**Crystals that contain scandium and their formation energy, band gap and volume per atom**

We calculated the formation energy, band gap and volume per atom of 10 crystals that contain scandium with r2SCAN, using the unnamed plane-wave code, and the results are collected in the table. The mean atomic mass comes straight from the formula and is not an outcome of the calculations.

```
crystal	mean atomic mass (u)	formation energy (eV/atom)	band gap (eV)	volume per atom (Å³)
ScAl2BN4 (P3m1)	21	-1.2249	2.757	10.3
Sc3S2 (R-3m)	40	-1.7242	0.000	19.6
KSc2TaO6 (P4mm)	41	-3.1272	2.488	12.8
Sc2TaNbO8 (C2)	41	-3.3862	3.800	11.0
Sc3In2N5 (R-3m)	43	-1.2604	1.567	11.9
Y5Sc3In4N12 (I-4m2)	50	-1.2905	0.886	13.2
Sc2ZnGa (P4/mmm)	56	-0.5677	0.000	18.5
Sc2AsSe (R-3m)	61	-1.7838	0.000	20.5
ScHf3N4 (Pm-3m)	80	-2.0106	0.000	11.5
Sc3HfRu8 (R3m)	93	-0.3810	0.000	16.1
```

As a rule, though not a strict one, the crystals with a larger band gap are those with a smaller volume per atom. One exception is Y5Sc3In4N12 compared with ScHf3N4. Although the band gap of Y5Sc3In4N12 is larger, at 0.886 eV against 0.000 eV, its volume per atom of 13.2 Å³ is larger than the 11.5 Å³ of ScHf3N4.